# Table of distance to the site's neighbours and gap between filled and empty levels for point defects in crystals that contain oxygen

The table lists the distance to the site's neighbours and gap between filled and empty levels of 9 point defects in crystals that contain oxygen, as calculated with SCAN in VASP.

| crystal | crystal structure | defect | mean distance to neighbours (Å) | gap between filled and empty levels (eV) |
|---|---|---|---|---|
| TiO2 | I4_1/amd | Hf-doped, −1% biaxial strain in the (001) plane, cell of 30 atoms | 2.0313 | 2.776 |
| Al4CO4 | Cmc2_1 | 12.5% S | 2.1870 | 2.252 |
| MgCO3 | R-3c | N-doped, cell of 30 atoms | 1.3095 | 2.065 |
| SnSiO4 | Cmmm | 12.5% N | 2.0599 | 1.815 |
| SiGe2SnO8 | Imm2 | 16.7% B | 1.9019 | 1.195 |
| KLaTi2O6 | P4/mmm | 8.33% N | 1.9712 | 0.542 |
| Mg7ZnO8 | P2/m | 14.3% Li | 2.1294 | 0.000 |
| MgZn2CdO4 | R3m | 25% P | 2.4934 | 0.000 |
| CaCO3 | R-3c | 25% Al | 1.6867 | 0.000 |

No clear connection between the gap between filled and empty levels and the distance to the site's neighbours can be seen among these crystals.